Table of bulk modulus and transverse speed of sound for crystals that contain gallium

Using MACE with MACE-MPA-0, we calculated the bulk modulus and transverse speed of sound for 13 crystals that contain gallium. The table shows what came out. The column with the mean atomic mass needs no calculation, since the formula fixes it.

```
crystal              bulk modulus (GPa)  transverse speed of sound (km/s)  mean atomic mass (u)
Sc5Ga2N7 (C2/m)                  197.10                              4.85                 33.02
GaRu (CsCl type)                 189.25                              2.93                 85.40
Ta3NbGa4O16 (C2)                 182.49                              3.23                 48.78
Mg3Zn3Al3GaO12 (Cm)              155.32                              3.48                 27.81
AlGa3Au4O8 (P-3m1)               140.99                              2.35                 72.00
GaInB2N4 (Pm)                    138.35                              3.26                 32.77
YGaO3 (R3c)                      121.65                              3.24                 41.33
ScVGa2 (Pmmm)                     91.38                              2.88                 58.84
Al5Ga3Au4 (P-43m)                 90.97                              1.93                 94.33
Al3GaIn2P6 (P31m)                 83.82                              3.34                 47.18
GaSn11 (Cm)                       44.67                              1.20                114.63
GaInAg2TeSe3 (P1)                 40.56                              1.56                 95.60
GaAuTe2 (R3m)                     36.27                              1.22                130.47
```

The highest bulk modulus belongs to Sc5Ga2N7 (197.10 GPa). The lowest bulk modulus belongs to GaAuTe2 (36.27 GPa). On the whole, the bulk modulus goes up with the transverse speed of sound: where the transverse speed of sound is higher, the bulk modulus tends to be higher too. Not every pair fits. Al3GaIn2P6 has a transverse speed of sound of 3.34 km/s and AlGa3Au4O8 one of 2.35 km/s, so the transverse speed of sound of Al3GaIn2P6 is higher, but the bulk modulus of Al3GaIn2P6 is lower: 83.82 GPa, compared with 140.99 GPa for AlGa3Au4O8.